This data set holds 8 point defects in crystals that contain silicon with their maximum atomic spin moment and defect formation energy, all calculated with r2SCAN using VASP.

```
crystal,crystal structure,defect,max. spin moment of an atom (μB),defect formation energy (eV)
Si4Ge,I-4m2,"Si vacancy (site 2 of 5), cell of 49 atoms",0.139,4.046
Si3Sn,Pmn2_1,"Sn vacancy, cell of 31 atoms",0.203,3.353
SiC,P6_3mc,"Co interstitial, cell of 73 atoms",0.731,5.387
Ti5SiN8,I-4,"Ti vacancy (site 1 of 2), cell of 27 atoms",0.471,11.279
SiGeO4,P-42_1m,"Si vacancy, cell of 23 atoms",0.571,15.238
Si5GeN8,Pm,"Si vacancy (site 2 of 5), cell of 27 atoms",0.740,11.976
LaScSi2O7,C2,"La interstitial, cell of 34 atoms",0.210,3.764
Si,Cmcm,"Si vacancy (site 2 of 3), cell of 35 atoms",0.207,4.230
```

A higher defect formation energy tended to go with a larger maximum atomic spin moment in this table. An example that did not follow was the Si vacancy in Si4Ge against the Sn vacancy in Si3Sn. The defect formation energy was 4.046 eV for the Si vacancy in Si4Ge and 3.353 eV for the Sn vacancy in Si3Sn, yet the maximum atomic spin moment of the Si vacancy in Si4Ge (0.139 μB) was smaller than that of the Sn vacancy in Si3Sn (0.203 μB). The Si vacancy in SiGeO4 came out with the highest defect formation energy (15.238 eV), while the Sn vacancy in Si3Sn had the lowest (3.353 eV). The 3 crystals that contain germanium averaged 10.420 eV in defect formation energy, while all other crystals averaged 5.603 eV.